# Calculated elastic constant C12, shear modulus, maximum zone-centre phonon frequency without LO shift and elastic constant C11 for a set of crystals of space group P-4m2

Gathered in the table are 8 crystals of space group P-4m2, together with their elastic constant C12, shear modulus, maximum zone-centre phonon frequency without LO shift and elastic constant C11 as calculated with the unnamed code using r2SCAN.

| crystal | C12 (GPa) | shear modulus (GPa) | max. phonon at Γ, no LO shift (cm⁻¹) | C11 (GPa) |
|---|---|---|---|---|
| GaInSb2 | 19.3 | 26.9 | 199.72 | 87 |
| GaInAs2 | 24.5 | 36.2 | 243.35 | 118 |
| Al3CuP2Se2 | 36.3 | 39.3 | 454.27 | 147 |
| GaInP2 | 29.1 | 43.5 | 345.39 | 142 |
| Si3Sn | 26.7 | 52.5 | 458.02 | 156 |
| Si3Ge | 28.6 | 66.2 | 494.43 | 187 |
| Si3C | 74.8 | 94.6 | 628.34 | 227 |
| B2PN | 36.4 | 222.8 | 920.57 | 524 |

GaInSb2 has the lowest maximum zone-centre phonon frequency without LO shift in the table, 199.72 cm⁻¹, whereas that of B2PN, 920.57 cm⁻¹, is the highest. The maximum zone-centre phonon frequencies without LO shift and the elastic constants C11 place the crystals in one and the same order. A mean maximum zone-centre phonon frequency without LO shift of 262.82 cm⁻¹ is found for the 3 crystals that contain indium, whereas the others reach an average of 591.13 cm⁻¹. Along the series GaInP2 345.39 cm⁻¹, GaInAs2 243.35 cm⁻¹, GaInSb2 199.72 cm⁻¹, where only one element changes down a group of the periodic table, the maximum zone-centre phonon frequency without LO shift falls at every step.